# Calculated distance to the site's neighbours, change in volume per atom and maximum gap near the Fermi level for point defects in crystals that contain gallium

We calculated the distance to the site's neighbours, change in volume per atom and maximum gap near the Fermi level of 8 point defects in crystals that contain gallium with PBE, using VASP. The results are collected in the table.

```
crystal    crystal structure                      defect  mean distance to neighbours (Å)  change in volume (%)  max. gap near the Fermi level (eV)
ScGaCu2O4              P-3m1  Sn-doped, cell of 32 atoms                            2.154                 2.229                                 0.6
GaP              zinc blende                    6.25% Se                            2.564                 1.840                                 1.4
Al3GaO6                   R3  Zn-doped, cell of 40 atoms                            2.076                 1.523                                 4.1
Al5GaAs6                Pmm2                      10% Mg                            2.590                 1.277                                 1.2
ScGaO3                   R3c   W-doped, cell of 40 atoms                            2.108                 1.266                                 3.0
GaInO3                   R32                    12.5% Ge                            1.985                 0.883                                 1.1
ZnGa2O4               spinel                     12.5% N                            2.005                 0.747                                 1.6
Al2GaInP4                 Pm  Sn-doped, cell of 32 atoms                            2.558                 0.403                                 1.2
```

In this table, the distance to the site's neighbours and the maximum gap near the Fermi level showed no clear relation to each other. The largest maximum gap near the Fermi level in the table was found for Zn-doped Al3GaO6, at 4.1 eV. The smallest maximum gap near the Fermi level was that of Sn-doped ScGaCu2O4, at 0.6 eV.